The table below lists transverse speed of sound, mean nearest-neighbour distance and bulk modulus for 6 crystals that contain silver, calculated with AM05 in VASP 6.6.1.

```
crystal     structure  transverse speed of sound (km/s)  mean nearest-neighbour distance (Å)  bulk modulus (GPa)
Ca3Ag3AsP2      P-62m                             2.905                                 2.74               73.89
AlAgTe2          P3m1                             1.682                                 2.73               55.41
LiAgF2           P3m1                             1.594                                 1.93               49.52
Cs2YAgCl6       Fm-3m                             1.445                                 2.86               24.88
KAg2Sb        Heusler                             1.192                                 3.10               45.15
Cs2YAgI6        Fm-3m                             1.155                                 3.25               18.37
```

Crystals with a higher transverse speed of sound mostly have a higher bulk modulus as well. Cs2YAgCl6 and KAg2Sb run against this tendency. Cs2YAgCl6 has the higher transverse speed of sound, 1.445 km/s against 1.192 km/s, yet its bulk modulus is lower: 24.88 GPa against 45.15 GPa. At the top of the bulk modulus range is Ca3Ag3AsP2 with 73.89 GPa. At the bottom is Cs2YAgI6 with 18.37 GPa.